This table records the calculated lattice parameter c and maximum zone-centre phonon frequency without LO shift for 12 crystals with the wurtzite structure. All calculations were done with GFN1-xTB in tblite.

```
crystal	c (Å)	max. phonon at Γ, no LO shift (cm⁻¹)
AlAs	6.495	343
BN	4.208	1034
InP	6.973	336
GeC	5.396	657
GeSn	7.079	237
GaAs	6.714	216
SiGe	6.648	333
AlP	6.445	372
CuI	7.196	177
SiSn	7.061	361
InAs	7.076	232
AgCl	7.033	225
```

BN gave the highest maximum zone-centre phonon frequency without LO shift of all the crystals listed (1034 cm⁻¹), and CuI gave the lowest maximum zone-centre phonon frequency without LO shift (177 cm⁻¹). Across the table, the maximum zone-centre phonon frequency without LO shift was generally lower for crystals whose lattice parameter c was larger. Against this tendency, GeSn had a larger lattice parameter c than GaAs (7.079 Å against 6.714 Å) but a maximum zone-centre phonon frequency without LO shift that was higher (237 cm⁻¹ against 216 cm⁻¹). Along AlAs 343 cm⁻¹, GaAs 216 cm⁻¹, InAs 232 cm⁻¹, where only one element changed, going down its group, the maximum zone-centre phonon frequency without LO shift showed no steady rise or fall.